This table holds calculated Debye temperature, volume per atom and elastic constant C12 for 11 crystals of the CsCl type. The calculations used PET-OMat-S and were run in UPET.

```
crystal  elastic Debye temperature (K)  volume per atom (Å³)  C12 (GPa)
GdZn                            225.70                  23.5      38.28
LaAl                            267.88                  27.5      39.36
ScCo                            413.52                  15.2      77.71
ZrRu                            381.58                  17.5      98.82
MnAu                            195.14                  16.6     100.04
VMn                             573.45                  11.9     111.83
TiNi                            316.03                  13.6     141.83
MoSi                            398.57                  14.1     168.13
TaCo                            261.56                  14.6     175.32
MnFe                            466.88                  11.1     193.45
NiB                             423.63                   7.9     256.68
```

- The largest volume per atom in the table belongs to LaAl (27.5 Å³), the smallest to NiB (7.9 Å³).
- Where the volume per atom is larger, the elastic constant C12 is mostly lower.
- TaCo does not follow this: its volume per atom is larger than that of VMn (14.6 Å³ against 11.9 Å³), yet its elastic constant C12 is higher (175.32 GPa against 111.83 GPa).